Calculations with PBE, run in VASP, supplied the effective electron mass, band gap and formation energy of the 6 crystals that contain calcium collected in the table below. The mean atomic mass listed in the table is not a result of the calculations. It follows directly from the chemical formula.

```
crystal       structure  electron mass (mₑ)  band gap (eV)  formation energy (eV/atom)  mean atomic mass (u)
Ca3PbF8            Cmmm               1.248           5.13                       -3.53                  40.0
Ca3BeF8            Cmmm               0.646           5.42                       -3.46                  23.4
Ba2CaZrHf2O9       Amm2               0.584           3.44                       -3.31                  60.5
CaLi2Mn3O8         R-3m               1.403           0.91                       -2.06                  24.8
CaSe          rock salt               0.403           2.08                       -2.03                  59.5
CaZrAg2Te4         Cmm2               0.508           0.30                       -0.72                 107.2
```

The effective electron mass spans a range from 0.403 mₑ for CaSe up to 1.403 mₑ for CaLi2Mn3O8. The mean atomic mass and the effective electron mass tend to pull in opposite directions: where the mean atomic mass is higher, the effective electron mass is usually smaller. The trend does not always hold. Ca3PbF8 has a higher mean atomic mass than Ca3BeF8 (40.0 u against 23.4 u), yet its effective electron mass is larger: 1.248 mₑ compared with 0.646 mₑ.